**Density and volume per atom for a set of crystals that contain rhenium**

For 8 crystals that contain rhenium, we calculated the density and volume per atom with r2SCAN+D3(BJ) in the unnamed plane-wave code, and the results are collected in the table below. The mean atomic mass is not a calculated quantity but follows directly from the chemical formula.

<table>
<tr><th>crystal</th><th>structure</th><th>mean atomic mass (u)</th><th>density (g/cm³)</th><th>volume per atom (Å³)</th></tr>
<tr><td>V3ReS8</td><td>Pmm2</td><td>50</td><td>4.8</td><td>17.2</td></tr>
<tr><td>TiReMo2S8</td><td>Pmm2</td><td>57</td><td>5.3</td><td>17.8</td></tr>
<tr><td>ReMo3S8</td><td>Pmm2</td><td>61</td><td>5.7</td><td>17.8</td></tr>
<tr><td>NbReS4</td><td>P-6m2</td><td>68</td><td>6.1</td><td>18.5</td></tr>
<tr><td>ReW2MoS8</td><td>Pm</td><td>76</td><td>7.0</td><td>17.9</td></tr>
<tr><td>TaReW2S8</td><td>P-6m2</td><td>83</td><td>7.5</td><td>18.3</td></tr>
<tr><td>ReW3S8</td><td>Pmm2</td><td>83</td><td>7.7</td><td>17.9</td></tr>
<tr><td>ReTe2</td><td>Pnma</td><td>147</td><td>9.7</td><td>25.2</td></tr>
</table>

- Crystals with a higher mean atomic mass tend to have a larger volume per atom as well.
- One departure from this trend involves ReW3S8 and NbReS4: although the mean atomic mass of ReW3S8 is higher (83 u versus 68 u), its volume per atom, 17.9 Å³, is smaller than that of NbReS4, 18.5 Å³.
- Of all entries, ReTe2 has the largest volume per atom (25.2 Å³) and V3ReS8 the smallest (17.2 Å³).